# Calculated work function and density of states near the Fermi level for films that contain zinc

For 9 films that contain zinc, the work function and density of states near the Fermi level given below were obtained from PBEsol calculations performed in GPAW. The crystal structures had been relaxed beforehand with PBE.

| crystal | crystal structure | film | work function (eV) | DOS within 0.2 eV of the Fermi level (states/eV per atom) |
|---|---|---|---|---|
| ZnFeNi2(110) | – | 8 Å, Fe at the surface | 4.75 | 0.71 |
| ZnIn2(101) | I4/mcm | 10.9 Å | 4.08 | 0.50 |
| ZnNi(110) | – | 8 Å, Zn at the surface | 4.61 | 0.48 |
| LiZn3(0001) | P6_3/mmc | 4.4 Å | 3.86 | 0.42 |
| ZnAl4Cu(100) | I422 | 9.3 Å | 4.21 | 0.40 |
| Mg2Zn(001) | C2/c | 12.4 Å | 3.87 | 0.36 |
| ZnIr2Si2(0001) | P-3m1 | 16.5 Å | 5.12 | 0.35 |
| Zn2Cu3(001) | Immm | 20.0 Å | 4.50 | 0.29 |
| ZnRuB4(110) | Pmm2 | 9.8 Å | 4.36 | 0.25 |

The density of states near the Fermi level of ZnFeNi2(110), 0.71 states/eV per atom, is the highest density of states near the Fermi level in the set. At the other end lies ZnRuB4(110), with 0.25 states/eV per atom. The table reveals no consistent connection between density of states near the Fermi level and work function.